## Table of elastic constant C13 and elastic constant C11 for crystals that contain caesium

This table holds calculated values of the elastic constant C13 and elastic constant C11 for 13 crystals that contain caesium. All calculations used PET-OMat-S and were run in UPET 0.3.1.

| crystal | structure | C13 (GPa) | C11 (GPa) |
|---|---|---|---|
| Cs2MnCoI6 | P-3m1 | 2.9 | 15.79 |
| Cs2KLiCl4 | P4mm | 8.1 | 18.15 |
| Cs6ZnSe4 | P6_3mc | 10.6 | 24.06 |
| Cs3K3ZnSe4 | P6_3mc | 10.7 | 27.96 |
| Cs2BaHfS4 | P-3m1 | 10.9 | 44.66 |
| Cs5Cd2As3 | I4/mmm | 11.1 | 23.49 |
| CsV2P2 | I4/mmm | 12.4 | 63.56 |
| CsTi2PC | P4mm | 13.5 | 105.97 |
| Cs2ZrFe3F12 | R-3m | 17.3 | 52.71 |
| CsNaSnN2 | P-4m2 | 18.2 | 65.25 |
| CsLiSnN2 | P-4m2 | 22.1 | 106.88 |
| CsLaSn2S6 | P4/mmm | 28.4 | 79.59 |
| CsYV2O6 | P4/mmm | 94.3 | 231.94 |

The highest elastic constant C11 belongs to CsYV2O6, at 231.94 GPa. The lowest belongs to Cs2MnCoI6, at 15.79 GPa. As a rule, the elastic constant C11 tends to be higher where the elastic constant C13 is higher. An example that does not fit is Cs5Cd2As3, whose elastic constant C13 (11.1 GPa) is higher than that of Cs3K3ZnSe4 (10.7 GPa), although its elastic constant C11 (23.49 GPa) is lower than that of Cs3K3ZnSe4 (27.96 GPa).

Calculations of this kind do not show whether all of these crystals can be made, and some of them exist only on paper.